How arsenic-doped crystals compare in change in volume per atom and distance to the site's neighbours

The table below lists the change in volume per atom and distance to the site's neighbours of 10 arsenic-doped crystals, all calculated with PBEsol in VASP.

| crystal | crystal structure | defect | change in volume (%) | mean distance to neighbours (Å) |
|---|---|---|---|---|
| GaIn3P4 | Amm2 | As-doped, +2.25% biaxial strain in the (001) plane, cell of 32 atoms | 0.486 | 2.584 |
| BeSe | wurtzite | As-doped, −3% biaxial strain in the (0001) plane, cell of 36 atoms | 0.379 | 2.184 |
| Si7Ge | P-42m | As-doped, −2.25% biaxial strain in the (001) plane, cell of 32 atoms | 0.138 | 2.405 |
| Al4GaP5 | R3m | As-doped, cell of 30 atoms | 0.760 | 2.432 |
| ZnSnP2 | I-42d | As-doped, cell of 32 atoms | 2.092 | 2.515 |
| NbCoSb | half-Heusler | As-doped, cell of 24 atoms | −1.373 | 2.346 |
| Si2GeSn | R3m | As-doped, cell of 28 atoms | −1.751 | 2.457 |
| CdSe | wurtzite | As-doped, cell of 36 atoms | −0.165 | 2.571 |
| NbP | I4_1md | As-doped, cell of 36 atoms | 0.568 | 2.568 |
| GaN | wurtzite | As-doped, cell of 36 atoms | 4.259 | 2.264 |

As-doped GaIn3P4 has the largest distance to the site's neighbours in the table, at 2.584 Å, and As-doped BeSe the smallest, at 2.184 Å. In this table, change in volume per atom and distance to the site's neighbours show no clear connection. The 4 crystals that contain phosphorus have a mean distance to the site's neighbours of 2.525 Å, compared with 2.371 Å for the rest.